Below are entropy at 298 K, volume per atom and Grüneisen parameter of 6 crystals of three elements. All values come from PBEsol calculations run in VASP 6.6.1.

| crystal | structure | entropy at 298 K (J/(K·mol of atoms)) | volume per atom (Å³) | Grüneisen parameter at 300 K |
|---|---|---|---|---|
| SrCd2As2 | P-3m1 | 41.93 | 25.1 | 1.437 |
| InHO2 | Pmn2_1 | 15.38 | 9.9 | 1.096 |
| LiInO2 | I4_1/amd | 21.56 | 10.9 | 1.272 |
| HfNiSi | Pnma | 27.63 | 14.2 | 1.690 |
| Zn2BeCu3 | P-3m1 | 32.97 | 11.5 | 2.226 |
| Y2Si2O7 | C2/m | 16.99 | 13.0 | 0.206 |

The volume per atom ranges from 9.9 Å³ for InHO2 to 25.1 Å³ for SrCd2As2. Crystals with a larger volume per atom mostly have a higher entropy at 298 K. The comparison between HfNiSi and Zn2BeCu3 breaks the pattern. The volume per atom is 14.2 Å³ for HfNiSi and 11.5 Å³ for Zn2BeCu3, but the entropy at 298 K of HfNiSi, 27.63 J/(K·mol of atoms), is lower than the 32.97 J/(K·mol of atoms) found for Zn2BeCu3. Of the entries, 3 contain oxygen. Their volume per atom averages 11.3 Å³, that of the others 16.9 Å³.